This file holds mean nearest-neighbour distance, maximum atomic spin moment and work function for 14 films that contain europium. The values come from PBEsol calculations run in VASP.

```
crystal          crystal structure                    film  mean nearest-neighbour distance (Å)  max. spin moment of an atom (μB)  work function (eV)
Ba2EuS3(001)                     –  9 Å, Ba at the surface                                2.838                              6.47                 1.9
EuGeN2(11-20)                 P3m1                   3.5 Å                                1.911                              6.49                 2.2
EuRh2As2(100)               I4/mmm                   4.0 Å                                2.480                              6.51                 4.6
EuPb2S3(001)                     –  9 Å, Pb at the surface                                2.850                              6.52                 3.3
EuCo2As2(101)               I4/mmm                   7.4 Å                                2.393                              6.52                 4.5
EuPd2Si2(100)               I4/mmm                   4.2 Å                                2.500                              6.57                 4.0
EuS(001)                 rock salt                  11.4 Å                                2.821                              6.58                 2.6
EuZn3(110)                   Fm-3m                   7.0 Å                                2.763                              6.61                 3.4
EuTe(001)                rock salt                  15.9 Å                                3.154                              6.63                 3.1
EuZn2AsP(11-20)               P3m1                   6.1 Å                                2.502                              6.63                 3.5
EuMg2Bi2(0001)               P-3m1                  15.3 Å                                2.958                              6.63                 3.1
Eu2TeS(110)                 P4/mmm                   9.1 Å                                2.936                              6.64                 3.0
EuCd2Sb2(10-11)                  –  7 Å, Eu at the surface                                2.942                              6.64                 3.8
Eu2TeSe(110)                P4/mmm                   6.2 Å                                3.003                              6.64                 3.1
```

3 crystals in the table contain tellurium. Their mean maximum atomic spin moment is 6.64 μB, against 6.56 μB for the rest. As a rule of thumb, a larger maximum atomic spin moment comes with a larger mean nearest-neighbour distance in this table. Some crystals do not follow it. One exception is EuPd2Si2(100). It has a larger maximum atomic spin moment than Ba2EuS3(001) (6.57 μB against 6.47 μB), but its mean nearest-neighbour distance is smaller (2.500 Å against 2.838 Å). Likewise, EuZn2AsP(11-20) has a larger maximum atomic spin moment than EuPb2S3(001), 6.63 μB against 6.52 μB, but a smaller mean nearest-neighbour distance, 2.502 Å against 2.850 Å.